Computed band gap and maximum atomic spin moment of crystals of space group Cm that contain sulfur

The table below lists band gap and maximum atomic spin moment for 8 crystals of space group Cm that contain sulfur, all calculated with PBE in GPAW.

| crystal | band gap (eV) | max. spin moment of an atom (μB) |
|---|---|---|
| CdCuSeSO8 | 0.00 | 0.642 |
| ZnFeSeS | 0.00 | 3.016 |
| MnZnSeS | 1.34 | 4.064 |
| MnCdS2 | 1.16 | 4.086 |
| ZnNiSeS | 0.00 | 0.718 |
| ZnCrSeS | 0.00 | 3.144 |
| MgMnSO | 0.40 | 4.021 |
| MnZnS2 | 1.25 | 4.002 |

For MnCdS2 and MgMnSO the maximum atomic spin moment is almost equal (4.086 μB vs. 4.021 μB), whereas the band gap is clearly different (1.16 eV vs. 0.40 eV). In most cases a larger maximum atomic spin moment goes along with a larger band gap. MnCdS2 goes against this: its maximum atomic spin moment is larger than that of MnZnSeS (4.086 μB against 4.064 μB), yet its band gap is smaller (1.16 eV against 1.34 eV). Taking the 4 crystals that contain manganese as one group, their mean band gap is 1.04 eV, while the rest of the table averages 0.00 eV.